None of the values below were measured. The density of states at the Fermi level, formation energy and volume per atom of these 6 crystals that contain tantalum were calculated with PBEsol in GPAW.

| crystal | structure | DOS at the Fermi level (states/eV per atom) | formation energy (eV/atom) | volume per atom (Å³) |
|---|---|---|---|---|
| TaNbC | P3m1 | 0.26 | -0.6135 | 13.7 |
| TaNbSi2Ge2 | Cm | 0.29 | -0.4232 | 15.2 |
| TaN | P-62m | 0.09 | -1.3337 | 11.2 |
| HfTaNi2 | P4/mmm | 0.98 | -0.2563 | 14.9 |
| TaC | WC type | 0.81 | -0.2455 | 11.3 |
| HfTaC2 | R-3m | 0.28 | -0.8771 | 11.6 |

- As a rule, density of states at the Fermi level and formation energy rise together in this table.
- The tendency has exceptions, among them HfTaNi2 and TaC. Although the density of states at the Fermi level of HfTaNi2 is higher, at 0.98 states/eV per atom against 0.81 states/eV per atom, its formation energy is lower: -0.2563 eV/atom against -0.2455 eV/atom.
- TaC tops the list for formation energy with -0.2455 eV/atom, while TaN comes last with -1.3337 eV/atom.